**Calculated bulk modulus, minimum optical phonon frequency and Debye temperature of crystals that contain tin**

For 14 crystals that contain tin, the bulk modulus, minimum optical phonon frequency and Debye temperature were calculated with MACE-MPA-0. The calculations were run in MACE 0.3.16, and the results are collected in the table below. The mean atomic mass requires no calculation of the crystal. It is fixed by the composition.

| crystal | structure | bulk modulus (GPa) | min. optical phonon at Γ (cm⁻¹) | elastic Debye temperature (K) | mean atomic mass (u) |
|---|---|---|---|---|---|
| MgSnTeS | P4/mmm | 46 | -163.94 | 246.9 | 75.7 |
| Hf2GeSnO8 | Immm | 185 | 66.31 | 501.6 | 56.4 |
| NaSn3 | Cu3Au type | 42 | 46.76 | 169.7 | 94.8 |
| Ge3Sn4Pb3 | Imm2 | 33 | 14.15 | 121.9 | 131.4 |
| CoCuSn8 | C222 | 56 | 39.89 | 177.3 | 107.2 |
| FeNi6Sn | P4/mmm | 187 | 75.40 | 449.6 | 65.8 |
| NaLiLa2Sn4O12 | Pm | 129 | 95.74 | 481.4 | 48.7 |
| MnCoSn2 | P2/m | 89 | 57.16 | 338.3 | 87.8 |
| LiCo2Sn | Heusler | 103 | 168.09 | 366.5 | 60.9 |
| AuPdSn8 | C222 | 52 | 27.56 | 126.1 | 125.3 |
| SnP2 | Pa-3 | 57 | 58.68 | 329.5 | 60.2 |
| CoAgSn8 | C222 | 52 | 36.57 | 163.6 | 111.6 |
| Y2GeSnO7 | Cm | 96 | 80.58 | 364.3 | 43.7 |
| HfAg5Sn2 | Pmm2 | 80 | 41.86 | 157.4 | 119.4 |

The table shows a tendency for the Debye temperature to grow as the bulk modulus grows. The tendency does not hold for HfAg5Sn2 and MgSnTeS. Of the two, HfAg5Sn2 has the higher bulk modulus, at 80 GPa compared with 46 GPa. Its Debye temperature, however, is lower: 157.4 K compared with 246.9 K. With bulk moduli of 56 GPa and 57 GPa, CoCuSn8 and SnP2 are close in bulk modulus. In Debye temperature they are far apart, at 177.3 K and 329.5 K. The bulk modulus ranges from 33 GPa for Ge3Sn4Pb3 to 187 GPa for FeNi6Sn. Some frequencies in the table carry a negative sign. These entries stand for imaginary modes. Their presence shows that the structure is not stable in this form.